Lattice parameter a, band gap and density of crystals of space group I4mm that contain oxygen

The table lists lattice parameter a, band gap and density for 7 crystals of space group I4mm that contain oxygen, calculated with PBE in the unnamed plane-wave code.

```
crystal,a (Å),band gap (eV),density (g/cm³)
K2La2ZrSn3O12,5.813,2.507,5.92
K2La2Zr3SnO12,5.842,3.132,5.49
BaSrTi2O6,5.598,1.876,5.40
HfWO5,5.321,1.597,5.35
SrMgVO4,3.752,0.000,4.41
ZrWO5,5.335,1.440,4.25
TiWO5,5.163,0.746,4.18
```

Lattice parameter a is largest for K2La2Zr3SnO12, at 5.842 Å, and smallest for SrMgVO4, at 3.752 Å. A larger lattice parameter a generally goes with a larger band gap, though not in every case.

ZrWO5 and HfWO5 go against this tendency. ZrWO5 has the larger lattice parameter a (5.335 Å against 5.321 Å), yet its band gap is smaller: 1.440 eV against 1.597 eV. Down the group, lattice parameter a does not change in one direction: TiWO5 5.163 Å, ZrWO5 5.335 Å, HfWO5 5.321 Å. For the 3 crystals that contain zirconium, the mean lattice parameter a comes to 5.663 Å. The other crystals give 4.958 Å. Band gaps calculated with PBE usually fall short of measured band gaps. Calculations like these say nothing about synthesis. Some of the crystals listed exist only on paper.